Crystals of space group P2/m: density and volume per atom

The table covers 8 crystals of space group P2/m. Their density and volume per atom were obtained from calculations with rigid-ion Morse in LAMMPS 22 Jul 2025. The column for mean atomic mass is derived from the formula alone.

| crystal | density (g/cm³) | mean atomic mass (u) | volume per atom (Å³) |
|---|---|---|---|
| GeSn3O8 | 6.821 | 46.40 | 11.3 |
| MnNiO2 | 6.018 | 36.41 | 10.0 |
| Zr3SiO8 | 5.102 | 35.81 | 11.7 |
| Si3SnO8 | 4.989 | 27.58 | 9.2 |
| ZrSi3O8 | 4.460 | 25.29 | 9.4 |
| Ti3SiO8 | 4.183 | 24.97 | 9.9 |
| Li4CrFe3O8 | 4.523 | 23.46 | 8.6 |
| TiSi3O8 | 4.070 | 21.68 | 8.8 |

Zr3SiO8 marks the upper end of the volume per atom range with 11.7 Å³, and Li4CrFe3O8 the lower end with 8.6 Å³. A larger volume per atom mostly goes with a higher mean atomic mass. Compare Ti3SiO8 and Si3SnO8: volume per atom 9.9 Å³ and 9.2 Å³, mean atomic mass 24.97 u and 27.58 u. Despite the larger volume per atom, Ti3SiO8 has the lower mean atomic mass.